Calculated values of maximum atomic spin moment, distance to the site's neighbours and change in volume per atom for 8 tantalum-doped crystals are collected in the table. All calculations used PBEsol and were run in Quantum ESPRESSO 7.5.

| crystal | crystal structure | defect | max. spin moment of an atom (μB) | mean distance to neighbours (Å) | change in volume (%) |
|---|---|---|---|---|---|
| ZrHf2TiO8 | P-42m | Ta-doped, cell of 24 atoms | 0.208 | 2.15 | -0.65 |
| ZrVF6 | Fm-3m | Ta-doped, cell of 32 atoms | 2.058 | 1.99 | -0.76 |
| MgMoO4 | P2/c | Ta-doped, cell of 24 atoms | 0.144 | 1.92 | 1.35 |
| ZrO2 | P4_2/nmc | Ta-doped, cell of 24 atoms | 0.276 | 1.99 | -0.73 |
| HfVO4 | Cmmm | Ta-doped, cell of 24 atoms | 1.002 | 1.98 | -0.37 |
| Hf3TiO8 | P-43m | Ta-doped, cell of 48 atoms | 0.224 | 1.90 | 0.42 |
| HfWO5 | Cc | Ta-doped, cell of 28 atoms | 0.255 | 2.01 | 0.22 |
| HfCoSi | half-Heusler | Ta-doped, cell of 24 atoms | 0.318 | 2.40 | -0.98 |

No crystal in the table exceeds Ta-doped HfCoSi in distance to the site's neighbours, at 2.40 Å, and none falls below Ta-doped Hf3TiO8, at 1.90 Å. Crystals with a larger change in volume per atom tend to have a smaller distance to the site's neighbours. Ta-doped ZrHf2TiO8 is an exception: its change in volume per atom is larger than that of Ta-doped ZrVF6 (-0.65 % against -0.76 %), yet its distance to the site's neighbours is larger (2.15 Å against 1.99 Å).